**Computed density of states near the Fermi level and net spin moment per atom for crystals that contain titanium**

All values of density of states near the Fermi level and net spin moment per atom in the table refer to 10 crystals that contain titanium and were computed with GPAW 26.7.0 at the PBE level.

| crystal | DOS within 0.2 eV of the Fermi level (states/eV per atom) | net moment per atom (μB) |
|---|---|---|
| TiFe3O6 (R3) | 0.609 | 0.40 |
| TiMnPb2O6 (P4/mmm) | 0.144 | 0.30 |
| TiAl4Co2Mo (Pmm2) | 0.859 | 0.23 |
| TiWSn6 (C2/m) | 0.803 | 0.06 |
| Ti2Co5NiMo2 (P4/mmm) | 0.964 | 0.63 |
| TiTaCo (P3m1) | 1.432 | 0.22 |
| TiNb3Co4 (P4/mmm) | 0.871 | 0.78 |
| TiCu (C2/m) | 1.240 | 0.16 |
| TiSiSnC (Pmm2) | 0.642 | 0.30 |
| La2TiFeO6 (P4/mmm) | 0.329 | 0.29 |

The largest net spin moment per atom in the table is found for TiNb3Co4, at 0.78 μB, and the smallest for TiWSn6, at 0.06 μB. The data do not reveal a clear dependence of the net spin moment per atom on the density of states near the Fermi level. Averaged over the 4 crystals that contain cobalt, the net spin moment per atom is 0.47 μB, compared with 0.25 μB for the others.